## Films that contain copper: mean nearest-neighbour distance and electron affinity

Using GPAW 26.7.0 with PBE, mean nearest-neighbour distance and electron affinity were computed for 9 films that contain copper, and these values make up the table below.

```
crystal,crystal structure,film,mean nearest-neighbour distance (Å),electron affinity (eV)
TiCu4S4(001),I-42m,21.4 Å,2.3135,4.594
Cu2SnS3(010),Cc,17.5 Å,2.3229,4.902
CuAgS(010),Cmcm,6.8 Å,2.2678,4.245
CuInS2(11-20),P3m1,3.9 Å,2.3020,4.089
GaCuAsBr(11-20),R3m,4.1 Å,2.3643,3.492
AlCuTe2(11-20),R-3m,4.0 Å,2.4823,3.338
CuAgCl2(11-20),P3m1,7.9 Å,2.3421,4.114
Cu2O(111),Pn-3m,7.5 Å,1.8686,4.332
CaCuP(11-20),P6_3/mmc,4.0 Å,2.4361,2.906
```

Mean nearest-neighbour distance and electron affinity tend to move in opposite directions here, a larger mean nearest-neighbour distance mostly coming with a smaller electron affinity. Cu2SnS3(010) runs against this trend. Its mean nearest-neighbour distance is larger than that of CuAgS(010) (2.3229 Å against 2.2678 Å), yet its electron affinity is larger (4.902 eV against 4.245 eV). Of all entries, AlCuTe2(11-20) shows the largest mean nearest-neighbour distance (2.4823 Å), while Cu2O(111) shows the smallest (1.8686 Å).